### Crystals of space group R-3c that contain oxygen and their calculated lattice parameter a, minimum optical phonon frequency and maximum zone-centre phonon frequency without LO shift

This entry collects the lattice parameter a, minimum optical phonon frequency and maximum zone-centre phonon frequency without LO shift of 7 crystals of space group R-3c that contain oxygen. The values are results of PBEsol calculations performed with SIESTA 5.4.2. The values of mean atomic mass are taken from the formula of each crystal and were not calculated.

```
crystal,mean atomic mass (u),a (Å),min. optical phonon at Γ (cm⁻¹),"max. phonon at Γ, no LO shift (cm⁻¹)"
TiBiO3,61.0,5.71,57,652
LiBiO3,52.8,5.51,-192,577
Rh2O3,50.8,5.13,195,627
AlInO3,38.0,5.20,-118,711
NiCO3,23.7,4.58,217,1431
MnCO3,23.0,4.75,140,1411
Al2O3,20.4,4.79,294,749
```

At the upper end of the range in lattice parameter a stands TiBiO3, with 5.71 Å. At the lower end stands NiCO3, with 4.58 Å. A tendency is apparent: the mean atomic mass is mostly higher in those crystals where the lattice parameter a is larger. Compare Al2O3 and NiCO3: the lattice parameter a is larger for Al2O3 (4.79 Å against 4.58 Å), whereas the mean atomic mass of Al2O3 is lower (20.4 u against 23.7 u). This does not follow the tendency.

A negative number among the tabulated phonon frequencies represents an imaginary frequency. It follows that the structure, in the form examined, is not a stable one.